I ran PBEsol calculations in Quantum ESPRESSO 7.5 for 6 antimony vacancies, and the table collects the resulting maximum atomic spin moment, maximum shift of a host atom and outward shift of the neighbours.

| crystal | crystal structure | defect | max. spin moment of an atom (μB) | max. shift of a host atom (Å) | mean outward shift of neighbours (Å) |
|---|---|---|---|---|---|
| Al3SbAsP | P3m1 | Sb vacancy, cell of 23 atoms | 0.079 | 0.480 | −0.249 |
| BaSb2O6 | P-31m | Sb vacancy, cell of 26 atoms | 0.617 | 0.274 | 0.186 |
| Na3SbO3 | I-43m | Sb vacancy, cell of 27 atoms | 0.669 | 0.271 | 0.270 |
| MnNi2Sb | Heusler | Sb vacancy, cell of 31 atoms | 3.606 | 0.214 | −0.214 |
| MgSb2O6 | P4_2/mnm | Sb vacancy, cell of 35 atoms | 0.680 | 0.108 | 0.077 |
| MnNiSb | half-Heusler | Sb vacancy, cell of 23 atoms | 3.636 | 0.035 | 0.014 |

The Sb vacancy in Na3SbO3 has the largest outward shift of the neighbours here (0.270 Å), while the Sb vacancy in Al3SbAsP sits at the other end with −0.249 Å. Here the maximum shift of a host atom and the outward shift of the neighbours appear to go their own ways.